Films that contain nitrogen: surface energy and ionisation energy

All values in the table are calculated. They cover the surface energy and ionisation energy of 12 films that contain nitrogen and come from r2SCAN runs in VASP 6.6.1.

| crystal | crystal structure | film | surface energy (J/m²) | ionisation energy (eV) |
|---|---|---|---|---|
| YSc4N5(001) | I4/m | 4.6 Å | 1.19 | 3.29 |
| H4BrN(110) | P-43m | 5.6 Å | 0.20 | 5.97 |
| SrZn2N2(11-20) | P-3m1 | 3.6 Å | 1.11 | 3.12 |
| Al2PN(010) | Cm | 10.4 Å | 1.07 | 5.86 |
| InAlN2(010) | Pna2_1 | 16.6 Å | 1.96 | 5.72 |
| GaB2N3(100) | Imm2 | 6.8 Å | 1.69 | 5.93 |
| Al5GaN6(10-10) | P31m | 9.4 Å | 2.52 | 6.01 |
| MgSiN2(010) | Pna2_1 | 12.9 Å | 2.18 | 5.65 |
| YN(001) | rock salt | 7.4 Å | 1.16 | 3.28 |
| Sc2GaN3(100) | Cmc2_1 | 16.1 Å | 1.65 | 3.04 |
| Ga2AsN(11-20) | P3m1 | 5.4 Å | 0.41 | 5.28 |
| ZnSiN2(100) | Pna2_1 | 13.1 Å | 2.16 | 5.65 |

Of these crystals, Al5GaN6(10-10) has the highest surface energy, at 2.52 J/m², whilst H4BrN(110) has the lowest surface energy, at 0.20 J/m². The values give no clear sign that ionisation energy and surface energy are connected in this set. Although their ionisation energies are close, at 5.97 eV for H4BrN(110) and 6.01 eV for Al5GaN6(10-10), the surface energies differ clearly: 0.20 J/m² against 2.52 J/m².